The Young's modulus, minimum optical phonon frequency, bulk modulus and volume per atom below are computed values. We got them with SevenNet-l3i5 in SevenNet, for 11 crystals of space group P-6 that contain nitrogen.

| crystal | Young's modulus (GPa) | min. optical phonon at Γ (cm⁻¹) | bulk modulus (GPa) | volume per atom (Å³) |
|---|---|---|---|---|
| Ge3Sn3N8 | 134.43 | −41 | 114.1 | 14.870 |
| ZrWN2 | 127.21 | 49 | 265.6 | 11.946 |
| Na3Ga2In3N6 | 80.51 | 64 | 64.3 | 14.999 |
| ZrMoN2 | 159.26 | 72 | 260.6 | 11.868 |
| NbMoN2 | 191.43 | 73 | 320.3 | 11.398 |
| ZrCrN2 | 114.71 | 93 | 230.3 | 10.960 |
| HfCrN2 | 127.90 | 101 | 207.4 | 11.050 |
| ZrTaN2 | 277.61 | 111 | 271.0 | 12.360 |
| Ta2NbN3 | 327.68 | 117 | 266.1 | 11.716 |
| ZrNbN2 | 278.41 | 136 | 257.6 | 12.439 |
| TiNbN2 | 259.78 | 171 | 226.4 | 11.312 |

Put the Young's modulus next to the minimum optical phonon frequency. Mostly, when one goes up, so does the other. But look at Ge3Sn3N8 and ZrCrN2. Ge3Sn3N8 has the higher Young's modulus, 134.43 GPa against 114.71 GPa. Yet its minimum optical phonon frequency is lower: −41 cm⁻¹ against 93 cm⁻¹. Split the table. The 4 crystals that contain niobium have a mean minimum optical phonon frequency of 124 cm⁻¹. The others have 64 cm⁻¹. Let's read the phonon table. Any frequency below zero is an imaginary frequency. When one shows up, this form of the structure is not stable.